### Results for crystals that contain aluminium, minimum direct gaps

For 14 crystals that contain aluminium, minimum direct gaps were computed with r2SCAN, using the unnamed plane-wave code, and are collected below. Relaxation of the structures was done separately, with rVV10, ahead of these runs. For reference, the mean atomic mass is read off the formula rather than calculated.

```
crystal    structure  minimum direct gap (eV)  mean atomic mass (u)
AlB2N3           R32                     2.73                  15.1
AlN         P6_3/mmc                     3.07                  20.5
AlB3As4         Amm2                     0.81                  44.9
AlB2As3         Amm2                     1.05                  45.6
Al2PN          P-6m2                     0.22                  24.7
AlB3As2N2       Pmm2                     1.29                  29.7
AlB2SbN2          Cm                     1.46                  33.1
AlBN2           Amm2                     3.12                  16.5
AlB3N4          Amm2                     3.26                  14.4
AlBN2           C2/m                     3.40                  16.5
AlB3P4          Amm2                     0.88                  22.9
AlB2Sb3         Amm2                     0.69                  69.0
AlB2P3          Amm2                     1.18                  23.6
AlB3N4          C2/m                     3.20                  14.4
```

Sorting by mean atomic mass roughly reverses the order by minimum direct gap, with a higher mean atomic mass usually meaning a smaller minimum direct gap. Not every pair follows the tendency. The mean atomic mass of AlB2As3 is higher than that of Al2PN (45.6 u versus 24.7 u), while its minimum direct gap of 1.05 eV is larger than the 0.22 eV of Al2PN. A further pair goes against the trend as well. Compared with AlB3P4, AlB2SbN2 has the higher mean atomic mass, 33.1 u against 22.9 u, but its minimum direct gap, at 1.46 eV, is larger than the 0.88 eV of AlB3P4. Down one group of the periodic table: AlB2P3 1.18 eV, AlB2As3 1.05 eV, AlB2Sb3 0.69 eV. The minimum direct gap goes down with each step.